Computed change in volume per atom and distance to the site's neighbours of point defects in crystals that contain antimony

This table holds 10 point defects in crystals that contain antimony. Its columns give the change in volume per atom and distance to the site's neighbours. All values came from PBEsol calculations in VASP.

```
crystal	crystal structure	defect	change in volume (%)	mean distance to neighbours (Å)
LaSb	rock salt	Hf-doped, cell of 32 atoms	-2.2	3.0166
Mg3SbAs	Pm	Sn-doped, cell of 30 atoms	1.4	2.8874
CsRbSb2O6	Fm-3m	Tl-doped, cell of 40 atoms	0.1	2.8239
In3SbAs2	P3m1	Sn-doped, cell of 24 atoms	-0.2	2.7693
Al2Ga3Sb5	R3m	Cd-doped, cell of 30 atoms	0.9	2.7485
AlGa3In2Sb6	P3m1	Cd-doped, cell of 36 atoms	-1.0	2.7405
Cu3SbS4	I-42m	Cd-doped, cell of 32 atoms	3.0	2.5058
Ga2SbAs	Pmm2	25% Ge, −0.8% biaxial strain in the (100) plane	-1.7	2.4448
Al4BSbAs4	Cm	Be-doped, cell of 30 atoms	-2.4	2.3703
Ta3SbO10	Pmm2	5% F	1.7	2.0360
```

Knowing the distance to the site's neighbours did not help to predict the change in volume per atom here. The two were not clearly related. The distance to the site's neighbours ranged from 2.0360 Å for Ta3SbO10 with 5% F to 3.0166 Å for Hf-doped LaSb.